Using VASP and PBE, we obtained the density of states near the Fermi level and work function of 7 films with (110) faces that contain silicon, listed in the table that follows. The geometries used throughout were relaxed beforehand with PBEsol, a different method from the one used for the properties.

| crystal | crystal structure | film | DOS within 0.2 eV of the Fermi level (states/eV per atom) | work function (eV) |
|---|---|---|---|---|
| Fe3Si(110) | Fm-3m | 7.9 Å | 0.9 | 4.78 |
| Al2Ni3Si(110) | – | 12 Å, Si at the surface | 0.4 | 4.91 |
| CoNiSiGe(110) | Pmm2 | 6.7 Å | 0.7 | 4.69 |
| WSiGe(110) | I4mm | 9.2 Å | 0.6 | 4.35 |
| NbWSi4(110) | – | 9 Å, Nb at the surface | 0.6 | 3.71 |
| TaWSi4(110) | – | 9 Å, Ta at the surface | 0.7 | 3.84 |
| WMoSi3Ge(110) | P4mm | 9.1 Å | 0.5 | 4.30 |

The work function and the density of states near the Fermi level vary largely independently of each other across the table. At the top end of the density of states near the Fermi level values sits Fe3Si(110) with 0.9 states/eV per atom. At the bottom end is Al2Ni3Si(110) with 0.4 states/eV per atom.